Crystals that contain lanthanum: density, refractive index, band gap and mean nearest-neighbour distance

For this table I ran Quantum ESPRESSO with PBE on 10 crystals that contain lanthanum and took their density, refractive index, band gap and mean nearest-neighbour distance from the output.

\begin{tabular}{lrrrrr}
\hline
crystal & structure & density (g/cm³) & long-wavelength refractive index & band gap (eV) & mean nearest-neighbour distance (Å) \\
\hline
LaClO & P4/nmm & 5.31 & 2.069 & 4.10 & 2.662 \\
LaYO3 & P3m1 & 6.00 & 2.144 & 4.04 & 2.334 \\
LaAlO3 & Imma & 6.34 & 2.167 & 3.83 & 2.033 \\
LaAlO3 & I4/mcm & 6.35 & 2.169 & 3.56 & 2.045 \\
LaAlO3 & cubic perovskite & 6.39 & 2.191 & 3.48 & 2.067 \\
La2MgTiO6 & R-3 & 5.97 & 2.285 & 3.25 & 2.067 \\
La2TiZnO6 & R-3 & 6.42 & 2.363 & 3.11 & 2.067 \\
Ba2LaNbO6 & Fm-3m & 5.97 & 2.193 & 3.08 & 2.262 \\
LaCuSO & P4/nmm & 6.09 & 2.718 & 1.69 & 2.395 \\
LaCuSeO & P4/nmm & 6.72 & 2.853 & 1.49 & 2.456 \\
\hline
\end{tabular}

I get the highest refractive index for LaCuSeO (2.853) and the lowest refractive index for LaClO (2.069). Where the refractive index is higher, the band gap is mostly smaller. Compare La2MgTiO6 with Ba2LaNbO6. The refractive index of La2MgTiO6 is 2.285, that of Ba2LaNbO6 2.193, but the band gap of La2MgTiO6, 3.25 eV, is larger than that of Ba2LaNbO6, 3.08 eV.